This table collects calculated change in volume per atom, maximum gap near the Fermi level, substitution energy and distance to the site's neighbours for 7 hydrogen-doped crystals that contain oxygen. All values come from r2SCAN+D3(BJ) calculations carried out in the unnamed code.

```
crystal,crystal structure,defect,change in volume (%),max. gap near the Fermi level (eV),substitution energy (eV),mean distance to neighbours (Å)
Li2O,antifluorite,"H-doped, cell of 48 atoms",2.1,5.616,8.2,2.078
Sr2ZrHfO6,I4/m,"H-doped, cell of 30 atoms",0.4,4.476,6.6,2.134
HfO2,Pca2_1,"H-doped, cell of 24 atoms",-0.4,3.431,6.4,2.206
NaLiNb2O6,R3,"H-doped, cell of 40 atoms",-0.1,3.266,4.9,2.175
In2Si2O7,Fd-3m,"H-doped, cell of 44 atoms",-0.1,2.901,6.0,2.003
SrSiO3,cubic perovskite,"H-doped, cell of 40 atoms",1.6,2.565,6.0,1.951
GeO2,P3_121,"H-doped, cell of 27 atoms",1.8,2.262,4.4,1.810
```

In this table the largest maximum gap near the Fermi level belongs to H-doped Li2O (5.616 eV) and the smallest to H-doped GeO2 (2.262 eV). There is a general tendency for the substitution energy to be higher in crystals with a larger maximum gap near the Fermi level. The tendency does not hold for H-doped NaLiNb2O6 and H-doped SrSiO3. With a maximum gap near the Fermi level of 3.266 eV, H-doped NaLiNb2O6 exceeds H-doped SrSiO3 (2.565 eV), while its substitution energy of 4.9 eV is lower than the 6.0 eV of H-doped SrSiO3. Defect energies are given for neutral defects, with atoms exchanged with the pure elements.